17 crystals that contain vanadium were calculated with LAK in VASP. The table gives their volume per atom, formation energy and density. The mean atomic mass is not a calculated result. It follows from the formula.

| crystal | structure | volume per atom (Å³) | formation energy (eV/atom) | density (g/cm³) | mean atomic mass (u) |
|---|---|---|---|---|---|
| Li2VCuS4 | P-42m | 23.7 | −1.156 | 2.2 | 32.1 |
| LiVCu2S4 | P-42m | 22.0 | −0.982 | 3.0 | 39.2 |
| Ta2VMo3 | P4/mmm | 16.6 | −0.137 | 11.7 | 116.8 |
| NbVMo2 | F-43m | 16.4 | −0.053 | 8.5 | 83.9 |
| VMo | Cmmm | 15.1 | −0.088 | 8.1 | 73.4 |
| BiVO4 | I4_1/amd | 14.7 | −2.215 | 6.1 | 54.0 |
| VAl3 | I4/mmm | 14.6 | −0.362 | 3.7 | 33.0 |
| TaVSi2 | Pmmm | 14.5 | −0.183 | 8.2 | 72.0 |
| Ta2VSi6 | Fmmm | 14.1 | −0.260 | 7.6 | 64.6 |
| VRu | CsCl type | 13.8 | −0.330 | 9.1 | 76.0 |
| VClF3 | cubic perovskite | 12.5 | −2.330 | 3.8 | 28.7 |
| V2PC | P6_3/mmc | 11.2 | −0.735 | 5.3 | 36.2 |
| VN | zinc blende | 11.1 | −0.954 | 4.9 | 32.5 |
| TaVN2 | Pmm2 | 10.0 | −1.210 | 10.8 | 65.0 |
| VWCN | R3m | 10.0 | −0.344 | 10.8 | 65.2 |
| VMo2N3 | R32 | 9.9 | −0.664 | 8.0 | 47.5 |
| TaV2N3 | R32 | 9.6 | −1.250 | 9.4 | 54.1 |

Ta2VMo3 has the highest density in the table, 11.7 g/cm³, and Li2VCuS4 the lowest, 2.2 g/cm³. The mean atomic mass and the density tend to increase together across the table. The trend breaks for VMo and TaV2N3. Although the mean atomic mass of VMo is higher, at 73.4 u against 54.1 u, its density of 8.1 g/cm³ is lower than the 9.4 g/cm³ of TaV2N3. VMo has the heavier atoms but is the less dense of the two. Its atoms take up more room: 15.1 Å³ per atom against 9.6 Å³ for TaV2N3. Density is mean atomic mass over volume per atom, so the larger volume outweighs the extra mass. The same holds for NbVMo2 and TaVN2. With 83.9 u, NbVMo2 has a higher mean atomic mass than TaVN2 at 65.0 u, but its density of 8.5 g/cm³ is lower than the value of 10.8 g/cm³ found for TaVN2. NbVMo2 is less dense than TaVN2 despite its heavier atoms, because each atom takes up more room: 16.4 Å³ compared with 10.0 Å³. With density equal to mean atomic mass over volume per atom, that fully accounts for the result. 5 entries contain tantalum. Their density averages 9.5 g/cm³, compared with 6.1 g/cm³ for the others. Not all of these crystals need be possible to make. Calculations like these cannot tell, and some of the crystals exist only on paper.